Crystals that contain magnesium: effective hole mass and minimum direct gap

For this exercise we computed the effective hole mass and minimum direct gap of 6 crystals that contain magnesium with WC, using ABINIT, and collected the results in the following table. The crystal structures used here had been relaxed beforehand with PBEsol. The column with the mean atomic mass is derived from the formula and does not come from the calculations.

```json
[
  {"crystal": "MgSiN2", "structure": "I-42d", "hole mass (mₑ)": 1.433, "mean atomic mass (u)": 20.10, "minimum direct gap (eV)": 3.61},
  {"crystal": "Mg3H3N", "structure": "Pm-3m", "hole mass (mₑ)": 1.319, "mean atomic mass (u)": 12.85, "minimum direct gap (eV)": 3.55},
  {"crystal": "Mg3PH3", "structure": "Pm-3m", "hole mass (mₑ)": 0.708, "mean atomic mass (u)": 15.27, "minimum direct gap (eV)": 2.51},
  {"crystal": "Mg3AsH3", "structure": "Pm-3m", "hole mass (mₑ)": 0.655, "mean atomic mass (u)": 21.55, "minimum direct gap (eV)": 2.20},
  {"crystal": "Mg3SbH3", "structure": "Pm-3m", "hole mass (mₑ)": 0.567, "mean atomic mass (u)": 28.24, "minimum direct gap (eV)": 1.61},
  {"crystal": "Mg2Cd2Te3Se", "structure": "Fmm2", "hole mass (mₑ)": 0.298, "mean atomic mass (u)": 91.90, "minimum direct gap (eV)": 1.32}
]
```

- The effective hole mass is largest for MgSiN2, at 1.433 mₑ, and smallest for Mg2Cd2Te3Se, at 0.298 mₑ.
- Here the relation is strict: the order of the crystals by effective hole mass is exactly their order by minimum direct gap.
- The series Mg3PH3 0.708 mₑ, Mg3AsH3 0.655 mₑ, Mg3SbH3 0.567 mₑ shows what happens when one element moves down its group: the effective hole mass falls with every step.